**Comparing density of states near the Fermi level, Fermi velocity and mean nearest-neighbour distance across crystals of space group P-6m2 that contain silver**

Below are 13 crystals of space group P-6m2 that contain silver. Their density of states near the Fermi level, Fermi velocity and mean nearest-neighbour distance come from calculations with PBE in VASP 6.6.1.

\begin{tabular}{lrrr}
\hline
crystal & DOS within 0.2 eV of the Fermi level (states/eV per atom) & mean Fermi velocity (×10⁵ m/s) & mean nearest-neighbour distance (Å) \\
\hline
InAg3 & 0.27 & 11.28 & 2.938 \\
GaAgAu2 & 0.23 & 10.73 & 2.782 \\
AgAu2Sb & 0.32 & 10.72 & 2.936 \\
Ag2SnBi & 0.39 & 10.26 & 3.044 \\
InAgAu2 & 0.26 & 10.26 & 2.920 \\
AgSn3 & 0.47 & 9.58 & 3.105 \\
Cu2AgSn & 0.44 & 8.70 & 2.571 \\
Ag2BiSb & 0.44 & 7.93 & 2.880 \\
LaCuAg & 0.72 & 4.79 & 2.852 \\
LaAgAu & 0.81 & 4.39 & 2.957 \\
TiAl2Ag & 0.51 & 3.70 & 2.811 \\
LaNiAg & 0.70 & 3.51 & 2.801 \\
LiLaAg & 0.98 & 3.15 & 2.950 \\
\hline
\end{tabular}

LiLaAg has the highest density of states near the Fermi level in the table, at 0.98 states/eV per atom. GaAgAu2 has the lowest density of states near the Fermi level, at 0.23 states/eV per atom. There is a trend in the table. Crystals with a higher density of states near the Fermi level tend to have a lower Fermi velocity. An exception is LaCuAg. Its density of states near the Fermi level is higher than that of TiAl2Ag, at 0.72 states/eV per atom against 0.51 states/eV per atom. Its Fermi velocity is higher, though, at 4.79 ×10⁵ m/s against 3.70 ×10⁵ m/s. LaAgAu and LaNiAg are also an exception. LaAgAu has the higher density of states near the Fermi level (0.81 states/eV per atom against 0.70 states/eV per atom), but its Fermi velocity is higher (4.39 ×10⁵ m/s against 3.51 ×10⁵ m/s). The 4 crystals that contain lanthanum have a mean density of states near the Fermi level of 0.80 states/eV per atom. For the rest, the mean is 0.37 states/eV per atom.